## Data on electron affinity, surface energy, band gap and mean nearest-neighbour distance for films that contain nitrogen

Using Quantum ESPRESSO with PBEsol, we calculated the electron affinity, surface energy, band gap and mean nearest-neighbour distance of 8 films that contain nitrogen, and the results are collected in the table.

| crystal | crystal structure | film | electron affinity (eV) | surface energy (J/m²) | band gap (eV) | mean nearest-neighbour distance (Å) |
|---|---|---|---|---|---|---|
| YSc4N5(100) | I4/m | 14.4 Å | 3.3 | 1.7 | 0.167 | 2.1512 |
| Y2Sc3N5(100) | C2/m | 14.2 Å | 2.8 | 2.9 | 0.331 | 2.1822 |
| InN(11-20) | wurtzite | 8.8 Å | 5.0 | 1.5 | 0.384 | 2.1103 |
| Sc4AlN5(110) | I4/m | 9.8 Å | 2.9 | 2.2 | 0.726 | 2.0862 |
| ScAlN2(10-10) | R-3m | 3.5 Å | 2.8 | 2.4 | 1.653 | 1.9452 |
| YAlN2(11-20) | P3m1 | 8.6 Å | 2.1 | 0.9 | 1.829 | 1.9797 |
| AlBN2(010) | Cm | 6.8 Å | 2.7 | 1.6 | 1.909 | 1.5642 |
| ScGaN2(100) | Pmn2_1 | 8.3 Å | 2.2 | 1.5 | 2.293 | 1.9391 |

At 5.0 eV, the electron affinity of InN(11-20) is the largest listed. YAlN2(11-20) sits at the other end with 2.1 eV. Across the table, band gap mostly falls as electron affinity increases, so a larger electron affinity tends to mean a smaller band gap. For Sc4AlN5(110) (electron affinity 2.9 eV, band gap 0.726 eV) and Y2Sc3N5(100) (electron affinity 2.8 eV, band gap 0.331 eV), the tendency fails: the larger electron affinity belongs to Sc4AlN5(110), yet its band gap is larger.